We calculate the Young's modulus, minimum optical phonon frequency and elastic constant C11 of 13 crystals that contain nickel with LDA, using SIESTA 5.4.2, and collect the values in the table below.

```
crystal,structure,Young's modulus (GPa),min. optical phonon at Γ (cm⁻¹),C11 (GPa)
Ni2TeSe,P4mm,88,112.26,121.37
BaNiAgP2,I-4m2,89,73.76,151.11
Ni2RuGe6,P-3m1,82,53.30,169.16
Al6Ni2Ru,P-3m1,131,82.04,188.48
NiSi2,fluorite,151,318.97,205.47
Al2NiCu,P4/mmm,207,155.78,229.59
TiNiGe,half-Heusler,232,255.34,278.77
Al2NiRh,P4/mmm,250,159.45,297.10
NbNiSi,half-Heusler,220,271.69,314.22
TaNiSi,half-Heusler,229,247.92,330.94
FeNi3,Cu3Au type,324,208.98,363.56
FeNi,P4/mmm,304,228.43,436.71
NiRu,P4/mmm,364,183.46,478.51
```

Where the elastic constant C11 is higher, the Young's modulus is mostly higher too. An exception is NbNiSi: its elastic constant C11 of 314.22 GPa is higher than that of TiNiGe (278.77 GPa), while its Young's modulus of 220 GPa is lower than that of TiNiGe (232 GPa).